For 11 crystals with the rock-salt structure, the lattice parameters a were calculated with PBE, using VASP 6.6.1, and the results are collected in the following table. The column of mean atomic mass is obtained from the formula of each crystal rather than from the calculations.

```
crystal  a (Å)  mean atomic mass (u)
CaO       4.84                  28.0
InPd      5.50                 110.6
NbI       5.76                 109.9
SbH       4.90                  61.4
VHg       5.58                 125.8
BaCr      6.94                  94.7
HgTe      6.15                 164.1
PbB       5.25                 109.0
InTe      6.29                 121.2
TaH       4.31                  91.0
PbTe      6.57                 167.4
```

The lattice parameter a and the mean atomic mass rise together in most cases, though not in every pair of crystals. One departure concerns BaCr and VHg. With a lattice parameter a of 6.94 Å, BaCr exceeds VHg (5.58 Å), while its mean atomic mass, at 94.7 u, is lower than that of VHg, at 125.8 u.